The table gives calculated values of the maximum lasting d-shell moment and maximum instantaneous d-shell moment for 8 crystals that contain iron. The calculations were done in w2dynamics with PBEsol+DMFT. Before these calculations, the crystal structures were relaxed with PBEsol, which is another method. DMFT describes the paramagnet at 600 K. The mean atomic mass is included for comparison. It is found from the formula rather than from the calculations.

| crystal | max. lasting moment of a d shell (μB) | mean atomic mass (u) | max. instantaneous moment of a d shell (μB) |
|---|---|---|---|
| Fe6SiGeB (P-6) | 1.51 | 49.6 | 2.136 |
| FeSe (NiAs type) | 1.56 | 67.4 | 2.230 |
| FeCo2Ni (Pmm2) | 1.76 | 58.1 | 2.364 |
| FeNi2 (CdI2 type) | 1.90 | 57.7 | 2.417 |
| Al2Fe5 (R-3m) | 2.20 | 47.6 | 2.533 |
| FeCoPtMo (P4/mmm) | 2.28 | 101.5 | 2.633 |
| Al3FeNi4 (Cmmm) | 2.34 | 46.4 | 2.588 |
| FeNi3 (Cu3Au type) | 2.51 | 58.0 | 2.740 |

Looking at the maximum instantaneous d-shell moment, the two ends of the range are FeNi3 with 2.740 μB and Fe6SiGeB with 2.136 μB. The maximum lasting d-shell moment and the maximum instantaneous d-shell moment seem to follow each other: in most cases, a crystal with a larger maximum lasting d-shell moment also has a larger maximum instantaneous d-shell moment. Al3FeNi4 departs from this tendency: its maximum lasting d-shell moment is larger than that of FeCoPtMo (2.34 μB against 2.28 μB), yet its maximum instantaneous d-shell moment is smaller (2.588 μB against 2.633 μB).